### Crystals of space group Pm that contain nitrogen: band gap and volume per atom

The table that follows gathers 6 crystals of space group Pm that contain nitrogen together with their band gap and volume per atom. The values are not measured but calculated, with PBEsol as implemented in Quantum ESPRESSO 7.5. The column of mean atomic masses stands apart from the others: its values follow from the composition alone.

```
crystal      band gap (eV)  mean atomic mass (u)  volume per atom (Å³)
NbV2CN2                0.0                    39                  10.1
B2AsN                  0.0                    28                  10.1
NbMo2CN2               0.0                    54                  10.9
Sc3Al3Ga2N8            2.8                    29                  11.9
YScAl2N4               2.3                    30                  13.1
La8Se3S3N4             0.9                    83                  24.4
```

A larger volume per atom goes, in most cases, with a larger band gap. Consider La8Se3S3N4 and Sc3Al3Ga2N8. The volume per atom is 24.4 Å³ for La8Se3S3N4 and 11.9 Å³ for Sc3Al3Ga2N8, so La8Se3S3N4 has the larger volume per atom. Its band gap, however, is smaller: 0.9 eV, as against 2.8 eV.

The band gaps reported here come from PBEsol, which usually underestimates them compared with measurement.